**Results for crystals that contain copper: density of states near the Fermi level and volume per atom**

Using the unnamed code at the PBEsol level, I obtained the density of states near the Fermi level and volume per atom of 10 crystals that contain copper, as listed below. Unlike the other columns, the mean atomic mass comes from the formula and not from any calculation.

| crystal | structure | DOS within 0.2 eV of the Fermi level (states/eV per atom) | volume per atom (Å³) | mean atomic mass (u) |
|---|---|---|---|---|
| Cu3SbTe4 | I-42m | 0.38 | 27.2 | 103 |
| MnGaCu2Te4 | I-4 | 0.30 | 26.4 | 95 |
| In4Cu | I4/mmm | 0.44 | 22.0 | 105 |
| InCuSn | half-Heusler | 0.37 | 21.0 | 99 |
| NiCuAu2Sn4 | C2/m | 0.34 | 19.7 | 124 |
| SrCuSeO | Cmcm | 0.28 | 19.7 | 62 |
| Al2Cu | Cmcm | 0.35 | 14.2 | 39 |
| MgNiCu | P3m1 | 0.63 | 13.0 | 49 |
| CoCuSi2 | Pmc2_1 | 0.30 | 12.2 | 45 |
| ZrCuN2 | P3m1 | 0.93 | 11.7 | 46 |

Knowing the volume per atom of a crystal in this table tells me little about its density of states near the Fermi level. The density of states near the Fermi level is highest for ZrCuN2, with 0.93 states/eV per atom, and lowest for SrCuSeO, with 0.28 states/eV per atom.